**Calculated values: density and formation energy of crystals that contain potassium**

Calculation setup: PET-OMAD-S, code UPET. The table gives density and formation energy for 17 crystals that contain potassium.

| crystal | structure | density (g/cm³) | formation energy (eV/atom) |
|---|---|---|---|
| K2SnCl6 | P2_1/c | 2.68 | −1.52 |
| K3LiI4 | Pm-3m | 3.31 | −1.46 |
| KTlCl2 | P-3m1 | 4.20 | −1.45 |
| K2Li2TeS | Imma | 2.75 | −1.14 |
| CsKS | P4/nmm | 3.27 | −1.08 |
| K7LiS4 | P-43m | 1.83 | −1.05 |
| K3Li5S4 | P-43m | 1.72 | −1.04 |
| CsKS2 | P-62m | 2.87 | −0.97 |
| KAlTeS | Pmm2 | 2.98 | −0.85 |
| KLi2Sb | Heusler | 3.23 | −0.53 |
| K2LiSb | Cmcm | 2.50 | −0.48 |
| K4Na4Si3GeAs8 | C2 | 3.09 | −0.36 |
| KPbSb | P4/nmm | 5.32 | −0.27 |
| K3ZnH5 | I4/mcm | 2.07 | −0.26 |
| K2Au3 | Immm | 8.44 | −0.24 |
| K6ZnCdH10 | I-42m | 2.22 | −0.22 |
| KBa3 | Fm-3m | 3.05 | 0.10 |

I see no consistent connection between density and formation energy in these data.